The table lists the net spin moments per atom of 6 crystals that contain tellurium, calculated with r2SCAN in VASP. The crystal structures were relaxed beforehand with rVV10. Mean atomic masses come directly from the formulas, not from the calculations.

```
crystal       structure  net moment per atom (μB)  mean atomic mass (u)
Mn2Ge2TeSe2S         Pm                     1.246                 71.59
NbFeTe2Se2        P-6m2                     0.577                 93.65
V2Ge2Te5          P-3m1                     0.464                 98.35
ReWTe2Se2          P3m1                     0.167                130.53
Zr2MoSnTe8         P2/m                     0.112                118.16
TiTeS             P-6m2                     0.028                 69.18
```

No clear trend connects the net spin moment per atom with the mean atomic mass here.